**The elastic constant C44 and bulk modulus of crystals of three elements from calculation**

Calculations with VASP at the PBE+D3 level supply the elastic constant C44 and bulk modulus of the 8 crystals of three elements assembled in the table.

\begin{tabular}{lrrr}
\hline
crystal & structure & C44 (GPa) & bulk modulus (GPa) \\
\hline
Cd2TeS & P-4m2 & 16 & 47.73 \\
ZnGeN2 & R-3m & 46 & 198.66 \\
CsCuCl3 & cubic perovskite & 25 & 37.91 \\
Al3SbAs2 & I-4m2 & 46 & 63.40 \\
CsCaCl3 & cubic perovskite & 13 & 28.39 \\
CsPbCl3 & cubic perovskite & 7 & 26.91 \\
CsHgCl3 & cubic perovskite & 12 & 33.00 \\
LaHS & P4/nmm & 47 & 75.62 \\
\hline
\end{tabular}

On the whole, the elastic constant C44 and the bulk modulus rise together: where the elastic constant C44 is higher, the bulk modulus is usually higher too. A counterexample is provided by CsCuCl3, whose elastic constant C44 is higher than that of Cd2TeS (25 GPa against 16 GPa) while its bulk modulus is lower (37.91 GPa against 47.73 GPa). For the 4 crystals that contain chlorine, the mean bulk modulus comes to 31.55 GPa, and for the remaining crystals to 96.35 GPa. Of the crystals in the table, ZnGeN2 has the highest bulk modulus, at 198.66 GPa, while CsPbCl3 has the lowest, at 26.91 GPa.